Table of maximum atomic spin moment and density of states near the Fermi level for crystals that contain silver

This table holds calculated values for 13 crystals that contain silver. It gives their maximum atomic spin moment and density of states near the Fermi level. LDA in SIESTA was used. All structures had been relaxed with PBEsol first. That is a different method from the one used here.

```
crystal                 max. spin moment of an atom (μB)  DOS within 0.2 eV of the Fermi level (states/eV per atom)
CoAgW4 (R-3m)                                        0.0                                                      1.026
Ti2AlAg (I4/mmm)                                     0.0                                                      1.267
NiAg (P-3m1)                                         0.6                                                      1.173
K2AgRuF6 (Fm-3m)                                     0.8                                                      0.759
Al2Co2Ag (R-3m)                                      1.1                                                      0.910
TiAg3 (Cu3Au type)                                   1.4                                                      1.412
CoAg (R-3m)                                          1.6                                                      1.246
Ba2CoAg2Se2O2 (I4/mmm)                               1.9                                                      0.506
Mn3Ni2AgP3 (Amm2)                                    2.1                                                      0.633
Mn3Al5Ag2 (P4/mmm)                                   2.2                                                      0.492
Mn2CuAgP2 (Pmm2)                                     2.7                                                      0.342
Mn2CuAgAs2 (P-4m2)                                   3.2                                                      0.322
Mn2CuAgSb2 (P-4m2)                                   3.5                                                      0.572
```

Crystals with a higher density of states near the Fermi level mostly have a smaller maximum atomic spin moment. Compare TiAg3 and CoAgW4. TiAg3 has a higher density of states near the Fermi level, 1.412 states/eV per atom against 1.026 states/eV per atom. Yet its maximum atomic spin moment is larger, 1.4 μB against 0.0 μB. CoAg and K2AgRuF6 are another exception. CoAg has the higher density of states near the Fermi level (1.246 states/eV per atom against 0.759 states/eV per atom), but its maximum atomic spin moment is larger: 1.6 μB against 0.8 μB. For Ti2AlAg, the density of states near the Fermi level is 1.267 states/eV per atom and the maximum atomic spin moment is 0.0 μB. For CoAg, they are 1.246 states/eV per atom and 1.6 μB. So the density of states near the Fermi level matches closely, but the maximum atomic spin moment clearly differs.